For 12 crystals of space group I-42m, the table gives the mean nearest-neighbour distance and maximum atomic spin moment as calculated with PBE in GPAW.

```
crystal,mean nearest-neighbour distance (Å),max. spin moment of an atom (μB)
MnAu4O4,1.982,0.63
YTiAl2O6,1.952,0.78
Ga2NiSe4,2.400,1.08
CaRu2PbO6,2.099,1.18
FeCu2SnSe4,2.455,3.04
FeCu2SnS4,2.331,3.04
Mn2InAgTe4,2.735,3.99
NaMn2InS4,2.451,4.00
LiMn2InTe4,2.731,4.01
NaMn2InTe4,2.772,4.02
NaMn2InSe4,2.580,4.04
MnGa2Se4,2.477,4.11
```

The table shows a tendency for mean nearest-neighbour distance and maximum atomic spin moment to rise together. Compare Mn2InAgTe4 with MnGa2Se4: Mn2InAgTe4 has the larger mean nearest-neighbour distance, 2.735 Å against 2.477 Å, while its maximum atomic spin moment of 3.99 μB is smaller than the 4.11 μB of MnGa2Se4.